This covers 8 crystals of space group P-4m2. The minimum direct gap and formation energy in the table were all obtained from PBE calculations in VASP 6.6.1.

| crystal | minimum direct gap (eV) | formation energy (eV/atom) |
|---|---|---|
| B2SbAs | 0.9 | 0.24 |
| AlInAsP | 0.8 | -0.37 |
| Na2LiInP2 | 0.4 | -0.48 |
| ZrHf3Se8 | 0.2 | -1.03 |
| ZrGeO4 | 1.0 | -2.29 |
| ZrSnO4 | 1.8 | -2.45 |
| ZrSiO4 | 2.3 | -2.56 |
| TaAlO4 | 3.0 | -2.72 |

Of all the crystals listed, TaAlO4 has the largest minimum direct gap and ZrHf3Se8 the smallest minimum direct gap: 3.0 eV and 0.2 eV, respectively. There is a general tendency for the minimum direct gap to be smaller where the formation energy is higher, with some exceptions. B2SbAs doesn't fit that tendency. Its formation energy is higher than that of ZrHf3Se8 (0.24 eV/atom against -1.03 eV/atom), yet its minimum direct gap is larger (0.9 eV against 0.2 eV). Averaged over the 4 crystals that contain oxygen, the minimum direct gap is 2.0 eV, compared with 0.6 eV for the others.